## Crystals of space group R3m that contain tin compared by formation energy and lattice parameter a

We calculated the formation energy and lattice parameter a of 11 crystals of space group R3m that contain tin with PBE+D3(BJ) in CP2K 2026.2, and the results are listed below. Not all of these crystals are known to be makeable. Calculations like these cannot show that, and some of the crystals exist only on paper.

\begin{tabular}{lrr}
\hline
crystal & formation energy (eV/atom) & a (Å) \\
\hline
CaSnNCl & -1.129 & 3.56 \\
SrSnNCl & -1.024 & 3.72 \\
BaSnNCl & -0.899 & 3.89 \\
SnPbNCl & -0.135 & 3.69 \\
AlAgAu5Sn & -0.069 & 4.62 \\
CdSnAsP & -0.018 & 4.27 \\
CdSnSbP & 0.016 & 4.39 \\
AlCu5AgSn & 0.029 & 4.21 \\
GeSnCO & 0.051 & 3.72 \\
GeSn & 0.089 & 4.38 \\
ZnSnN2 & 0.101 & 3.42 \\
\hline
\end{tabular}

Of all the crystals in the table, AlAgAu5Sn has the largest lattice parameter a at 4.62 Å, while ZnSnN2 has the smallest lattice parameter a at 3.42 Å. We looked for a connection between the formation energy and the lattice parameter a in these data, but there is no clear one. The mean lattice parameter a is 3.66 Å among the 5 crystals that contain nitrogen, compared with 4.26 Å among the rest.